This table gives calculated values of transverse speed of sound, elastic constant C44, elastic constant C12 and minimum optical phonon frequency for 12 crystals of two elements. The calculations were done with r2SCAN in VASP.

| crystal | transverse speed of sound (km/s) | C44 (GPa) | C12 (GPa) | min. optical phonon at Γ (cm⁻¹) |
|---|---|---|---|---|
| YGa2 (P6/mmm) | 3.236 | 59.5 | 56.47 | 53 |
| Si5Pb (P3m1) | 3.315 | 43.8 | 48.05 | 56 |
| CaPd2 (cubic Laves) | 2.323 | 49.0 | 85.00 | 67 |
| Ba2Si (antifluorite) | 1.758 | 8.0 | 8.56 | 79 |
| RhSi (P2_13) | 3.353 | 102.2 | 188.95 | 113 |
| IrSi (P2_13) | 2.627 | 98.2 | 210.21 | 118 |
| ScPt3 (Cu3Au type) | 2.465 | 122.6 | 169.46 | 121 |
| YAl2 (cubic Laves) | 4.122 | 59.8 | 33.40 | 165 |
| Mg2Pb (antifluorite) | 2.379 | 32.9 | 23.62 | 176 |
| NiRu (P4/mmm) | 3.354 | 189.8 | 217.05 | 183 |
| Mg2Cu (antifluorite) | 2.090 | 9.2 | 33.83 | 195 |
| Al2Pd (antifluorite) | 2.724 | 43.1 | 99.80 | 243 |

In most cases, a crystal whose elastic constant C12 is higher also has a higher elastic constant C44. Compared with YAl2, Al2Pd has the higher elastic constant C12 (99.80 GPa against 33.40 GPa), yet its elastic constant C44 of 43.1 GPa is lower than the 59.8 GPa of YAl2.

IrSi and ScPt3 form another exception: IrSi has the higher elastic constant C12 (210.21 GPa against 169.46 GPa), yet its elastic constant C44 of 98.2 GPa is lower than that of ScPt3, which is 122.6 GPa. The highest elastic constant C12 in this table is that of NiRu, 217.05 GPa, while the lowest is that of Ba2Si, 8.56 GPa.